Calculated mean nearest-neighbour distance and formation energy across crystals that contain chromium

We compute the mean nearest-neighbour distance and formation energy of 7 crystals that contain chromium with PBEsol, using the unnamed code, and collect the results in the table.

```
crystal          mean nearest-neighbour distance (Å)  formation energy (eV/atom)
Ti3CrN4 (Pm-3m)                                2.087                     −1.5802
TiCr3N4 (Pm-3m)                                2.059                     −0.8476
CrPt2W5 (P-4m2)                                2.523                      0.0035
Cr3Se4 (P-1)                                   2.466                     −0.4601
Cr3Pt2W3 (R32)                                 2.462                     −0.0223
ZrCrMoN3 (Imm2)                                1.948                     −0.7922
Cr3Pt (Pm-3n)                                  2.376                     −0.0234
```

Of all entries, CrPt2W5 has the highest formation energy, at 0.0035 eV/atom, and Ti3CrN4 has the lowest, at −1.5802 eV/atom. A larger mean nearest-neighbour distance tends to go with a higher formation energy in this set. Ti3CrN4 and ZrCrMoN3 run against this tendency: Ti3CrN4 has the larger mean nearest-neighbour distance of the two (2.087 Å against 1.948 Å), yet its formation energy, −1.5802 eV/atom, is lower than that of ZrCrMoN3, −0.7922 eV/atom. Splitting the table, we find a mean formation energy of −1.0733 eV/atom for the 3 crystals that contain nitrogen and of −0.1256 eV/atom for all others.